**Density of states near the Fermi level, lattice parameter c and mean nearest-neighbour distance: values for crystals of space group Pmn2_1**

Calculations with PBEsol in CP2K supplied the density of states near the Fermi level, lattice parameter c and mean nearest-neighbour distance shown below for 7 crystals of space group Pmn2_1.

```
crystal   DOS within 0.2 eV of the Fermi level (states/eV per atom)  c (Å)  mean nearest-neighbour distance (Å)
NiCuAgSn                                                       0.45   5.50                                 2.63
TiTaSiGe                                                       0.55   4.67                                 2.57
GaNiIrBi                                                       0.51   6.94                                 2.51
TiPtSi2                                                        0.34   6.23                                 2.51
Pd2SiGe                                                        0.24   6.16                                 2.48
Pt2SiGe                                                        0.23   5.99                                 2.47
NiIrSi2                                                        0.17   5.85                                 2.35
```

On the whole, the mean nearest-neighbour distance is larger where the density of states near the Fermi level is higher. The tendency does not hold for TiTaSiGe and NiCuAgSn. With a density of states near the Fermi level of 0.55 states/eV per atom, TiTaSiGe exceeds NiCuAgSn (0.45 states/eV per atom), while its mean nearest-neighbour distance of 2.57 Å is smaller than the 2.63 Å of NiCuAgSn. Of the crystals listed, TiTaSiGe has the highest density of states near the Fermi level, at 0.55 states/eV per atom, and NiIrSi2 the lowest, at 0.17 states/eV per atom.